For 8 point defects in crystals that contain magnesium we ran PBEsol calculations in VASP. The table shows the resulting substitution energy and distance to the site's neighbours.

| crystal | crystal structure | defect | substitution energy (eV) | mean distance to neighbours (Å) |
|---|---|---|---|---|
| MgNi | CsCl type | Pt-doped, cell of 32 atoms | −1.5 | 2.6485 |
| Mg2Cd3Ag3 | P-6m2 | Au-doped, cell of 24 atoms | −0.7 | 2.9238 |
| MgZnO2 | P3m1 | Fe-doped, cell of 36 atoms | 1.6 | 1.9719 |
| Mg2AlIN2 | I-4m2 | Ga-doped, cell of 30 atoms | 2.1 | 1.9973 |
| MgCd2S3 | P3m1 | As-doped, cell of 24 atoms | 3.1 | 2.5920 |
| MgSiN2 | Pna2_1 | Ga-doped, cell of 32 atoms | 4.2 | 1.9150 |
| Y2MgS4 | spinel | Pb-doped, cell of 28 atoms | 5.1 | 2.7957 |
| MgTiO3 | R3c | Sb-doped, cell of 40 atoms | 6.0 | 2.0213 |

The highest substitution energy in the table belongs to Sb-doped MgTiO3 (6.0 eV). The lowest substitution energy belongs to Pt-doped MgNi (−1.5 eV). In this table there is no clear relation between distance to the site's neighbours and substitution energy. Ga-doped Mg2AlIN2 and Sb-doped MgTiO3 almost match in distance to the site's neighbours, at 1.9973 Å and 2.0213 Å, but differ clearly in substitution energy, at 2.1 eV and 6.0 eV. The defect energies are for neutral defects, with atoms exchanged with the pure elements.